## Density and band gap computed for crystals of space group Cm that contain selenium

Calculated values of density and band gap for 10 crystals of space group Cm that contain selenium follow. Method: PBEsol, program: VASP 6.6.1.

\begin{tabular}{lrr}
\hline
crystal & density (g/cm³) & band gap (eV) \\
\hline
Mg5Zn3Se4S4 & 3.5 & 1.8 \\
Ta3VSe10 & 5.8 & 0.0 \\
Sn4Te3SeS4 & 5.5 & 0.0 \\
ZnHg5Te3Se3 & 7.6 & 0.0 \\
Al3GaSe6 & 4.7 & 1.1 \\
HfSnSe2S2 & 5.9 & 0.0 \\
Pt4TeSe7 & 9.9 & 0.0 \\
ZnCd2TeSe2 & 5.7 & 0.5 \\
Mg5SeS4 & 2.4 & 2.9 \\
Mg3Zn4Cd2Se9 & 4.7 & 1.3 \\
\hline
\end{tabular}

Where the density is higher, the band gap is usually smaller. The trend breaks for ZnCd2TeSe2 and Sn4Te3SeS4. Although the density of ZnCd2TeSe2 is higher, at 5.7 g/cm³ against 5.5 g/cm³, its band gap of 0.5 eV is larger than the 0.0 eV of Sn4Te3SeS4.